For 11 aluminium-doped crystals that contain platinum, the distance to the site's neighbours and density of states near the Fermi level were calculated with PBEsol, using VASP 6.6.1. The results are collected in the following table.

| crystal | crystal structure | defect | mean distance to neighbours (Å) | DOS within 0.4 eV of the Fermi level (states/eV per atom) |
|---|---|---|---|---|
| FeNi6Pt | P4/mmm | Al-doped, cell of 32 atoms | 2.510 | 1.131 |
| Fe6CoPt | P4/mmm | Al-doped, cell of 32 atoms | 2.490 | 0.814 |
| MnPt3 | Cu3Au type | Al-doped, cell of 32 atoms | 2.736 | 0.768 |
| NiPd2PtSi2 | P-4m2 | Al-doped, cell of 24 atoms | 2.652 | 0.486 |
| In2Pt | antifluorite | Al-doped, cell of 24 atoms | 2.645 | 0.416 |
| Zn2AuPtGe2 | R3m | Al-doped, cell of 24 atoms | 2.801 | 0.377 |
| PdPtSi | I-4m2 | Al-doped, cell of 24 atoms | 2.496 | 0.371 |
| PtSn2 | fluorite | Al-doped, cell of 24 atoms | 2.687 | 0.341 |
| Pt2Si | I4/mmm | Al-doped, cell of 24 atoms | 2.501 | 0.283 |
| PdPt2IrSi4 | Pm | Al-doped, cell of 32 atoms | 2.615 | 0.214 |
| Pt2MoSi3 | Pmc2_1 | Al-doped, cell of 24 atoms | 2.608 | 0.200 |

Of all the crystals listed, Al-doped Zn2AuPtGe2 had the largest distance to the site's neighbours and Al-doped Fe6CoPt the smallest. Across these crystals, the density of states near the Fermi level did not follow the distance to the site's neighbours in any recognisable way. The distance to the site's neighbours of Al-doped FeNi6Pt, 2.510 Å, lay close to that of Al-doped Pt2Si, 2.501 Å. Their density of states near the Fermi level, on the other hand, was clearly different: 1.131 states/eV per atom against 0.283 states/eV per atom.